For each of 9 crystals that contain gallium, formation energy and effective hole mass are given. These were obtained with SCAN, run in VASP.

| crystal | formation energy (eV/atom) | hole mass (mₑ) |
|---|---|---|
| Ga2BSbAs2 (P3m1) | −0.0906 | 0.14 |
| GaIn4AsP4 (Imm2) | −0.3299 | 0.15 |
| YGa3InN5 (Imm2) | −0.3825 | 0.54 |
| NaGa2AgTe4 (I-4) | −0.4356 | 0.26 |
| GaBN2 (R3m) | −0.5890 | 0.56 |
| YGa2InN4 (I-4) | −0.7029 | 1.31 |
| Ga2CdS4 (I-4) | −0.8158 | 0.53 |
| Y3Al3Ga2N8 (Pm) | −1.3013 | 1.49 |
| KGaF4 (I-4m2) | −2.8716 | 3.74 |

A tendency is seen: as the formation energy rises, the effective hole mass mostly falls. The trend is not followed by GaBN2 and Ga2CdS4. The formation energy of GaBN2 is higher (−0.5890 eV/atom, against −0.8158 eV/atom for Ga2CdS4), while the effective hole mass of GaBN2, at 0.56 mₑ, is larger than the 0.53 mₑ of Ga2CdS4. At 3.74 mₑ, the effective hole mass of KGaF4 is the largest in the table. The smallest is that of Ga2BSbAs2, at 0.14 mₑ.